## Crystals of space group P3m1 that contain sulfur: elastic constant C11 and Poisson's ratio

This table lists the elastic constant C11 and Poisson's ratio of 17 crystals of space group P3m1 that contain sulfur, which I calculated with SevenNet-l3i5+D3(BJ) in SevenNet.

| crystal | C11 (GPa) | Poisson's ratio |
|---|---|---|
| CdHgS2 | 75.1 | 0.40 |
| Cd3Hg3Se5S | 65.6 | 0.40 |
| Be3Cd3Se5S | 73.9 | 0.40 |
| MgHgS2 | 75.3 | 0.38 |
| Mg3Cd3Se5S | 71.0 | 0.37 |
| Ga4TeSe2S | 62.4 | 0.33 |
| Ga3InS4 | 89.1 | 0.33 |
| Al4Te2SeS | 62.3 | 0.32 |
| Mo4SeS7 | 189.2 | 0.31 |
| TiSnSe2S2 | 108.8 | 0.30 |
| W2Mo2SeS7 | 190.9 | 0.30 |
| HfSnSe3S | 104.5 | 0.28 |
| HfSn3Se6S2 | 98.1 | 0.28 |
| Sn3SeS5 | 110.0 | 0.27 |
| Sn4SeS7 | 108.7 | 0.27 |
| Zr2Se3S | 101.3 | 0.27 |
| Hf4SeS7 | 125.1 | 0.25 |

I find the highest elastic constant C11 for W2Mo2SeS7 (190.9 GPa) and the lowest elastic constant C11 for Al4Te2SeS (62.3 GPa). The elastic constant C11 and the Poisson's ratio tend to run against each other: where the elastic constant C11 is higher, the Poisson's ratio is mostly lower. Mo4SeS7 has a higher elastic constant C11 than Zr2Se3S (189.2 GPa against 101.3 GPa), yet its Poisson's ratio is higher (0.31 against 0.27).

These results do not establish that all of the crystals can be produced. Some of them have so far only been described on paper.